Results for crystals that contain carbon: mean nearest-neighbour distance and density

The table lists the mean nearest-neighbour distance and density of 8 crystals that contain carbon, calculated with LDA in CP2K 2026.2. Mean atomic masses follow from the composition and are not outputs of the calculations.

| crystal | structure | mean atomic mass (u) | mean nearest-neighbour distance (Å) | density (g/cm³) |
|---|---|---|---|---|
| SiC | Cc | 20.05 | 1.74 | 3.16 |
| SnC3O8 | C2 | 23.56 | 1.42 | 4.30 |
| Si4SnC5 | I-4 | 29.11 | 1.90 | 4.42 |
| ZrTiC2 | C2/m | 40.78 | 2.19 | 6.11 |
| YNiC2 | Amm2 | 42.91 | 1.80 | 6.21 |
| TiSnC2 | R-3m | 47.65 | 2.21 | 7.06 |
| ZnSe2C2 | Pc | 49.47 | 1.80 | 5.55 |
| Ge6SnC | P3m1 | 70.81 | 2.26 | 5.85 |

Ge6SnC has the largest mean nearest-neighbour distance in the table at 2.26 Å, while SnC3O8 has the smallest at 1.42 Å. Crystals with a higher mean atomic mass tend to have a larger mean nearest-neighbour distance as well. The trend does not hold for ZnSe2C2 and ZrTiC2. Although the mean atomic mass of ZnSe2C2 is higher (49.47 u versus 40.78 u), its mean nearest-neighbour distance, 1.80 Å, is smaller than that of ZrTiC2, 2.19 Å.